**Calculated outward shift of the neighbours and gap between filled and empty levels for point defects in crystals that contain sodium**

The table lists the outward shift of the neighbours and gap between filled and empty levels of 8 point defects in crystals that contain sodium, all calculated with r2SCAN in GPAW.

| crystal | crystal structure | defect | mean outward shift of neighbours (Å) | gap between filled and empty levels (eV) |
|---|---|---|---|---|
| Na3P | P6_3/mmc | P vacancy, cell of 23 atoms | 0.1 | 0.00 |
| NaCuSe | P4/nmm | Na vacancy, cell of 23 atoms | 0.0 | 0.00 |
| NaAlI4 | Pnma | Na vacancy, cell of 23 atoms | 0.0 | 0.00 |
| Na3AgS2 | Ibam | S-on-Ag antisite, cell of 24 atoms | 0.2 | 0.46 |
| NaLiSiH6 | F-43m | H vacancy, cell of 35 atoms | -0.1 | 0.37 |
| NaSbTe2 | R-3m | Te-on-Na antisite, cell of 28 atoms | 0.0 | 0.00 |
| NaPSe2 | C2/m | Se vacancy (5-fold site), cell of 31 atoms | -1.0 | 0.24 |
| Na6BrClO2 | Fm-3m | Br-on-Cl antisite, cell of 40 atoms | 0.0 | 2.64 |

Here the gap between filled and empty levels gives no clear guide to the outward shift of the neighbours. The outward shift of the neighbours ranges from -1.0 Å for the Se vacancy in NaPSe2 to 0.2 Å for the S-on-Ag antisite in Na3AgS2.